# Crystals that contain silicon: densities of states near the Fermi level

Listed here are 7 crystals that contain silicon together with their densities of states near the Fermi level. The values were computed with r2SCAN in the unnamed plane-wave code. The structures used were those relaxed previously with PBE, a separate method. Mean atomic masses follow from the formulas alone and are not part of the computed results.

| crystal | structure | DOS within 0.2 eV of the Fermi level (states/eV per atom) | mean atomic mass (u) |
|---|---|---|---|
| LaZnNiSi | Cmmm | 0.7 | 72.77 |
| K2SiPbTe4 | C2/m | 0.4 | 102.99 |
| CoNiPt2Si4 | Pm | 0.3 | 77.52 |
| Ni2Pt2Si3Ge | Pm | 0.3 | 83.05 |
| NiSi | Pnma | 0.2 | 43.39 |
| Ni3RuSi4 | Pm | 0.2 | 48.69 |
| Si2GeC | Pmc2_1 | 0.1 | 35.20 |

The density of states near the Fermi level ranges from 0.1 states/eV per atom for Si2GeC to 0.7 states/eV per atom for LaZnNiSi. A higher mean atomic mass mostly goes together with a higher density of states near the Fermi level in this table. Compared with LaZnNiSi, Ni2Pt2Si3Ge has a higher mean atomic mass, 83.05 u against 72.77 u. Its density of states near the Fermi level, however, is lower: 0.3 states/eV per atom against 0.7 states/eV per atom.